The formation energy and density shown below were not measured but calculated, with PBEsol in the unnamed code, for 8 crystals that contain silicon. The mean atomic mass in the table is not a result of the calculations. It follows directly from the chemical formula.

```
crystal           formation energy (eV/atom)  mean atomic mass (u)  density (g/cm³)
W3Si (P4_2/nbc)                       -0.093                   145           16.246
AgIrSi2 (Pmn2_1)                      -0.190                    89            9.786
VRuSi (P31m)                          -0.502                    60            7.492
Ga4SiSn3 (I-42m)                       0.082                    83            6.516
CdSiN2 (Pna2_1)                       -0.669                    42            5.937
Ti3NbSi3Ge (Pm)                       -0.541                    49            5.498
Ti2SiGe (P2_1/m)                      -0.761                    49            5.420
CrSi2 (P6_422)                        -0.468                    36            5.168
```

As a rule of thumb for this table, a higher density mostly comes with a higher mean atomic mass, even if not every pair of crystals follows it. Not every pair follows the trend, however. CdSiN2 has a higher density than Ti2SiGe, with 5.937 g/cm³ compared with 5.420 g/cm³, but its mean atomic mass of 42 u is lower than the 49 u of Ti2SiGe.

The atoms of Ti2SiGe weigh more than those of CdSiN2, yet Ti2SiGe is less dense. The explanation lies in the space they occupy: each atom of Ti2SiGe has 15.0 Å³, while in CdSiN2 it has 11.8 Å³. Since density is mean atomic mass over volume per atom, the extra room outweighs the extra mass. Reading down the column, we find that the density is highest for W3Si, at 16.246 g/cm³, and lowest for CrSi2, at 5.168 g/cm³.